# Point defects in crystals that contain manganese: change in volume per atom, distance to the site's neighbours and substitution energy

We calculated the change in volume per atom, distance to the site's neighbours and substitution energy for 9 point defects in crystals that contain manganese, using SevenNet-l3i5 in SevenNet, and collected the results in the table that follows.

```
crystal    crystal structure                      defect  change in volume (%)  mean distance to neighbours (Å)  substitution energy (eV)
MnZnNi6               P4/mmm  In-doped, cell of 32 atoms                   1.6                             2.60                       0.2
MnB2                  P6/mmm  Fe-doped, cell of 24 atoms                   1.4                             2.25                       0.8
MnNi6Pt                Fm-3m  Mg-doped, cell of 32 atoms                   0.7                             2.61                      -0.5
CsMn2P2               I4/mmm  Te-doped, cell of 25 atoms                   1.9                             2.54                       0.7
MnCdTe2                 Cmmm   I-doped, cell of 32 atoms                   2.2                             3.17                      -0.2
Li2MnCoP2              P-4m2  Zn-doped, cell of 48 atoms                   1.7                             2.47                       0.7
Mg2MnSe3                Immm  Cl-doped, cell of 36 atoms                   0.4                             2.84                      -0.4
MnPt3             Cu3Au type  Ga-doped, cell of 32 atoms                   0.2                             2.78                      -0.1
MnCu2SnS4              I-42m  Cd-doped, cell of 32 atoms                   2.7                             2.55                      -0.3
```

- Fe-doped MnB2 comes out with the highest substitution energy in the table, 0.8 eV, while Mg-doped MnNi6Pt has the lowest, -0.5 eV.
- Looking across the table, a larger distance to the site's neighbours tends to come with a lower substitution energy.
- Compare I-doped MnCdTe2 with Mg-doped MnNi6Pt. The distance to the site's neighbours is larger for I-doped MnCdTe2 (3.17 Å against 2.61 Å), but the substitution energy of I-doped MnCdTe2 is higher (-0.2 eV against -0.5 eV).
- The distance to the site's neighbours of In-doped MnZnNi6 is 2.60 Å and that of Mg-doped MnNi6Pt is 2.61 Å, about the same. Their substitution energies, though, come out quite different: 0.2 eV and -0.5 eV.

The energies are for atoms exchanged with the pure elements, and the defects are neutral.